# Table of maximum zone-centre phonon frequency without LO shift and volume per atom for crystals that contain tungsten

Below are 11 crystals that contain tungsten, each with its maximum zone-centre phonon frequency without LO shift and volume per atom as calculated with r2SCAN+D3(BJ)-ATM in the unnamed plane-wave code.

| crystal | structure | max. phonon at Γ, no LO shift (cm⁻¹) | volume per atom (Å³) |
|---|---|---|---|
| WSe2 | P6_3/mmc | 310 | 20.82 |
| W3SeS5 | Cm | 430 | 18.68 |
| WMoSe4 | P-6m2 | 355 | 20.79 |
| WSeS | Pm | 425 | 19.51 |
| WTeSe | P6_3mc | 283 | 23.13 |
| WS2 | P6_3/mmc | 443 | 18.21 |
| WMoSe4 | Pmmn | 343 | 20.80 |
| NbWS4 | P-6m2 | 421 | 18.88 |
| WMoSeS3 | P3m1 | 448 | 18.79 |
| WMoS4 | P-6m2 | 473 | 18.17 |
| WMo3S8 | Cm | 473 | 18.14 |

The volume per atom ranges from 18.14 Å³ for WMo3S8 up to 23.13 Å³ for WTeSe. Crystals with a higher maximum zone-centre phonon frequency without LO shift mostly have a smaller volume per atom. NbWS4 and WSeS are one counterexample. The maximum zone-centre phonon frequency without LO shift of WSeS (425 cm⁻¹) is higher than that of NbWS4 (421 cm⁻¹), but the volume per atom of WSeS (19.51 Å³) is larger than that of NbWS4 (18.88 Å³). Averaged over the 7 crystals that contain sulfur, the volume per atom is 18.63 Å³. Over the remaining ones it is 21.38 Å³.